**Calculated net spin moment per atom and volume per atom for crystals of space group P4/mmm**

Values of net spin moment per atom and volume per atom for 13 crystals of space group P4/mmm follow. They were calculated with PBEsol in SIESTA.

```
crystal    net moment per atom (μB)  volume per atom (Å³)
MnFePt6                        1.08                 14.44
ZnCuO2                         0.00                  9.35
Fe5Co4Ni                       2.15                 11.06
Sr2VMnO6                       0.28                 11.00
TiAlAg2                        0.22                 16.31
MnFe5Co4                       2.09                 10.97
AgRh                           0.29                 15.21
Sr2ZrRuO6                      0.14                 13.06
Fe3Co                          2.31                 11.10
VZn2Ge                         0.21                 13.74
CrMoN2                         0.50                  9.38
Fe5Co4Pd                       2.11                 11.50
Sr2MnFeO6                      0.67                 10.92
```

Here the net spin moment per atom says little about the volume per atom. The volume per atom ranges from 9.35 Å³ for ZnCuO2 to 16.31 Å³ for TiAlAg2.